The calculations covered 8 point defects in crystals that contain iron. They were done in VASP 6.6.1 with r2SCAN. The table records the maximum atomic spin moment, distance to the site's neighbours and density of states near the Fermi level for each.

```
crystal     crystal structure                     defect  max. spin moment of an atom (μB)  mean distance to neighbours (Å)  DOS within 0.4 eV of the Fermi level (states/eV per atom)
Fe                        fcc                   12.5% Co                             2.855                            2.562                                                        0.9
FeCo2O4                  Imma                   12.5% Mn                             4.390                            2.000                                                        0.2
AlFe3                   Fm-3m                   12.5% Pb                             2.648                            2.617                                                        0.8
Fe6CoNi2Pd               P4mm                   8.33% Ga                             3.128                            2.695                                                        0.6
Ba2NbFeO6              P4/mmm                   4.17% Cl                             3.895                            2.438                                                        0.2
Ba2FeMoO6               Fm-3m  W-doped, cell of 40 atoms                             3.890                            1.937                                                        0.2
ThFe2             cubic Laves                   12.5% Hf                             2.432                            3.058                                                        1.1
TiFe                CsCl type                     25% Co                             1.198                            2.571                                                        0.5
```

A similar distance to the site's neighbours did not mean a similar density of states near the Fermi level. Fe with 12.5% Co and TiFe with 25% Co had distance to the site's neighbours values of 2.562 Å and 2.571 Å, but density of states near the Fermi level values of 0.9 states/eV per atom and 0.5 states/eV per atom. Distance to the site's neighbours and density of states near the Fermi level tended to rise together. A larger distance to the site's neighbours usually came with a higher density of states near the Fermi level. Compare Fe6CoNi2Pd with 8.33% Ga with Fe with 12.5% Co. The distance to the site's neighbours of Fe6CoNi2Pd with 8.33% Ga was 2.695 Å, that of Fe with 12.5% Co was 2.562 Å. The density of states near the Fermi level came to 0.6 states/eV per atom and 0.9 states/eV per atom. So the density of states near the Fermi level of Fe6CoNi2Pd with 8.33% Ga was lower, against the tendency. The mean density of states near the Fermi level was 0.2 states/eV per atom for the 3 crystals that contain oxygen. It was 0.8 states/eV per atom for all other crystals.